Table of density and elastic constant C44 for crystals that contain hydrogen

I calculated the density and elastic constant C44 of 8 crystals that contain hydrogen with LDA, using Quantum ESPRESSO, and put the results in the table below. LDA usually gives volumes slightly smaller than measured, so the densities come out slightly too high.

```
crystal                    density (g/cm³)  C44 (GPa)
HfH2 (I4/mmm)                        12.03         45
ZrH2 (I4/mmm)                         5.88         38
VH2 (fluorite)                        4.98        105
BaHF (half-Heusler)                   4.60         28
BaLiH3 (cubic perovskite)             4.12         48
LiSrH3 (cubic perovskite)             3.20         53
MgH2 (rutile)                         1.50         38
BeH2 (rutile)                         1.13         72
```

The elastic constant C44 ranges from 28 GPa for BaHF up to 105 GPa for VH2. The density tells you little about the elastic constant C44 in this table. I don't see a consistent pattern.